Defect formation energy and gap between filled and empty levels computed for point defects in crystals that contain platinum

For 6 point defects in crystals that contain platinum we compute the defect formation energy and gap between filled and empty levels with LDA, using VASP, and collect the results in the table below.

```
crystal,crystal structure,defect,defect formation energy (eV),gap between filled and empty levels (eV)
NiPtF6,R-3,"Pt vacancy, cell of 31 atoms",4.905,0.0
YPtBi,half-Heusler,"Bi vacancy, cell of 23 atoms",3.584,0.0
Pt2TeS,–,"S vacancy, sheet, cell of 35 atoms",2.089,0.0
PdPtSe2S2,P2_1/c,"S vacancy, cell of 23 atoms",2.818,0.1
Mg2PtO4,Imma,"O vacancy (next to 3 Mg and 1 Pt), cell of 27 atoms",4.402,0.8
Pt3Se5S,–,"Pt-on-Se antisite (site 3 of 5), sheet, cell of 27 atoms",2.329,1.3
```

The data reveal no systematic link between the defect formation energy and the gap between filled and empty levels.